Crystals of space group F-43m: transverse speed of sound, Poisson's ratio and volume per atom

We calculated the transverse speed of sound, Poisson's ratio and volume per atom of 16 crystals of space group F-43m. The method was HSE06, and the program was the unnamed code.

```
crystal     transverse speed of sound (km/s)  Poisson's ratio  volume per atom (Å³)
TaNb5                                    2.3           0.3740                  18.4
ZrHfAl4                                  4.1           0.1735                  17.4
HfTiAl4                                  4.3           0.1764                  16.5
HfTaAl4                                  3.5           0.2194                  16.3
NbWMo2                                   3.1           0.3104                  16.0
TiNbMo2                                  2.4           0.3897                  16.0
NbRuMo2                                  3.3           0.3165                  15.4
NbVMo2                                   2.2           0.4113                  15.3
ZrMnIrGe                                 3.0           0.2877                  14.8
HfMnIrGe                                 2.8           0.2883                  14.6
TiMnIrGe                                 3.5           0.2620                  13.2
BaSrZrPdO6                               3.9           0.2555                  13.2
MnCoRhGe                                 2.9           0.2948                  13.1
FeCoRuGe                                 3.0           0.3185                  12.6
BaCaAlRuO6                               4.3           0.2532                  11.5
LiCoIrSi                                 3.5           0.2469                  10.9
```

No clear pattern connects the transverse speed of sound with the volume per atom in this table. The mean volume per atom is 12.2 Å³ for the 3 crystals that contain cobalt, and 15.3 Å³ for the rest.

Not every crystal here may be possible to make. Calculations of this kind cannot tell, and some are known only on paper.